Below are 6 crystals that contain nitrogen with their minimum direct gaps, as calculated using VASP 6.6.1 with RS-DDH. Before these calculations, all structures were relaxed using r2SCAN. Mean atomic masses were derived from the formulas, not obtained from the calculations.

| crystal | mean atomic mass (u) | minimum direct gap (eV) |
|---|---|---|
| MoN2 (P6_3/mmc) | 41.3 | 1.5 |
| InAlN2 (Pmn2_1) | 42.5 | 2.4 |
| GaN (zinc blende) | 41.9 | 3.1 |
| ZnGeN2 (Pna2_1) | 41.5 | 3.3 |
| GeN2 (Pa-3) | 33.5 | 4.3 |
| AlN (P4_2/mnm) | 20.5 | 5.8 |

- At the top of the minimum direct gap range sits AlN with 5.8 eV. At the bottom is MoN2 with 1.5 eV.
- Where mean atomic mass is higher, minimum direct gap is usually smaller.
- Compare GaN with MoN2. The mean atomic mass of GaN is higher (41.9 u against 41.3 u), yet its minimum direct gap (3.1 eV) is larger than that of MoN2 (1.5 eV).
- With a mean atomic mass of 41.3 u for MoN2 and 41.5 u for ZnGeN2, the two are close in mean atomic mass. Their minimum direct gaps, 1.5 eV and 3.3 eV, are not.